Calculated shortest interatomic distances of crystals with the cubic Laves structure

For this part of the work we calculated the shortest interatomic distances of 10 crystals with the cubic Laves structure, using PBEsol as implemented in the unnamed plane-wave code, and the results are collected in the table below. No calculation stands behind the mean atomic mass, which we obtained from the formula of each crystal.

```
crystal  shortest distance (Å)  mean atomic mass (u)
MgCu2                    2.452                  50.5
TiCo2                    2.317                  55.2
YCo2                     2.493                  68.9
ZrZn2                    2.574                  74.0
HfV2                     2.552                  93.5
Ga2Pt                    2.543                 111.5
ZrIr2                    2.597                 158.6
RbBi2                    3.366                 167.8
LaIr2                    2.701                 174.5
BiAu2                    2.809                 201.0
```

In most cases, the crystals whose shortest interatomic distance is larger are also those whose mean atomic mass is higher. This tendency does not hold everywhere. ZrZn2 has a larger shortest interatomic distance than Ga2Pt (2.574 Å against 2.543 Å), yet its mean atomic mass of 74.0 u is lower than the 111.5 u of Ga2Pt. Although the shortest interatomic distance of ZrZn2 (2.574 Å) is very close to that of ZrIr2 (2.597 Å), the two differ clearly in mean atomic mass, with 74.0 u against 158.6 u.